# Computed distance to the site's neighbours, density of states near the Fermi level and change in volume per atom of point defects in crystals that contain nitrogen

For each of 19 point defects in crystals that contain nitrogen, the distance to the site's neighbours, density of states near the Fermi level and change in volume per atom were calculated with PBEsol in the unnamed code and entered in the table below.

```
crystal,crystal structure,defect,mean distance to neighbours (Å),DOS within 0.4 eV of the Fermi level (states/eV per atom),change in volume (%)
HfTi3N4,Cmmm,16.7% Pb,2.31,0.50,9.996
Ga2AsN,R3m,"Sn-doped, cell of 28 atoms",2.57,0.15,6.056
Ti2AlN,P6_3/mmc,"Se-doped, cell of 32 atoms",2.30,0.47,4.481
TaMo3N4,P-3m1,"In-doped, cell of 32 atoms",2.34,0.34,1.891
HfTi2N3,P-3m1,"F-doped, cell of 24 atoms",2.31,0.41,1.706
Ti2CN,R-3m,"B-doped, cell of 28 atoms",2.17,0.28,1.198
HfNbCN,R3m,"Zr-doped, cell of 28 atoms",2.26,0.30,0.987
Ta2NbN3,P-62c,"Zr-doped, cell of 36 atoms",2.21,0.10,0.727
Ti2N,I4_1/amd,10% C,2.07,0.47,0.604
Nb2CN,Pm,12.5% B,2.25,0.38,0.571
WN,wurtzite,"C-doped, cell of 36 atoms",2.04,0.64,0.416
WMo7N8,P-6m2,3.12% B,2.18,0.38,0.347
CrMo3N4,P-6m2,"Mn-doped, cell of 32 atoms",2.06,0.53,0.331
TaN,WC type,"5.56% Hf, −2.4% biaxial strain in the (0001) plane",2.22,0.13,0.146
MoN,P6_3/mmc,"W-doped, −0.8% biaxial strain in the (0001) plane, cell of 32 atoms",2.11,0.40,0.101
Mn2Co2N,Cmmm,"C-doped, cell of 25 atoms",1.90,0.87,0.017
HfTi2CN2,Imm2,"Fe-doped, cell of 30 atoms",2.21,0.36,-0.023
Sc5InSbN5,P3m1,"Zn-doped, cell of 36 atoms",2.07,0.17,-0.343
Zr2HfTi2N5,C2/m,16.7% Ta,2.20,0.38,-0.872
```

Sn-doped Ga2AsN shows the largest distance to the site's neighbours in the table (2.57 Å), C-doped Mn2Co2N the smallest (1.90 Å). Sorting the table by distance to the site's neighbours shows the change in volume per atom increasing for the most part. The tendency fails for Zr2HfTi2N5 with 16.7% Ta relative to C-doped WN: the distance to the site's neighbours is larger for Zr2HfTi2N5 with 16.7% Ta (2.20 Å, as against 2.04 Å), whereas the change in volume per atom is smaller (-0.872 %, as against 0.416 %).